This table gives the mean nearest-neighbour distance and density of 7 crystals of space group Cm. The values come from PBE calculations run in VASP. Unlike the other columns, the mean atomic mass is fixed by the formula.

```
crystal    mean atomic mass (u)  mean nearest-neighbour distance (Å)  density (g/cm³)
Si11C                      26.7                                 2.21             2.40
Al8SbP7                    34.7                                 2.39             2.63
Ga8SbP7                    56.0                                 2.39             4.26
In8SbP7                    78.6                                 2.59             4.73
AlGa5Sb5P                  84.6                                 2.59             4.95
MnZnTe2                    93.9                                 2.68             5.15
Hg4Se3S                   133.9                                 2.66             7.44
```

In most cases, the crystal with the higher density also has the larger mean nearest-neighbour distance. Some pairs break this pattern. Hg4Se3S and MnZnTe2 form an exception. The density of Hg4Se3S is 7.44 g/cm³, against 5.15 g/cm³ for MnZnTe2. The mean nearest-neighbour distance of Hg4Se3S is 2.66 Å, which is smaller than the 2.68 Å of MnZnTe2. The mean nearest-neighbour distance ranges from 2.21 Å for Si11C to 2.68 Å for MnZnTe2.